Band gap, volume per atom and lattice parameter c of crystals of space group Cmc2_1 that contain germanium

The table below lists the band gap, volume per atom and lattice parameter c of 6 crystals of space group Cmc2_1 that contain germanium, as calculated with PBE in SIESTA. No calculation enters the mean atomic mass, which is determined by the formula of each crystal.

```
crystal   mean atomic mass (u)  band gap (eV)  volume per atom (Å³)  c (Å)
Pd4Si3Ge                  72.8           0.00                  15.6   5.76
Pt4Si3Ge                 117.2           0.00                  15.9   5.71
Ni4Si3Ge                  49.0           0.00                  12.6   5.19
Ge2N2O                    37.9           2.42                  14.2   5.19
Na2GeO3                   27.8           2.80                  14.6   4.99
Li2GeO3                   22.4           3.32                  11.2   4.93
```

At the upper end of the lattice parameter c values stands Pd4Si3Ge, with 5.76 Å. At the lower end stands Li2GeO3, with 4.93 Å. Crystals with a larger lattice parameter c tend, on the whole, to have a higher mean atomic mass as well. The tendency does not hold for Pd4Si3Ge and Pt4Si3Ge. With a lattice parameter c of 5.76 Å, Pd4Si3Ge exceeds Pt4Si3Ge (5.71 Å) in this respect, but its mean atomic mass of 72.8 u is lower than that of Pt4Si3Ge, which is 117.2 u.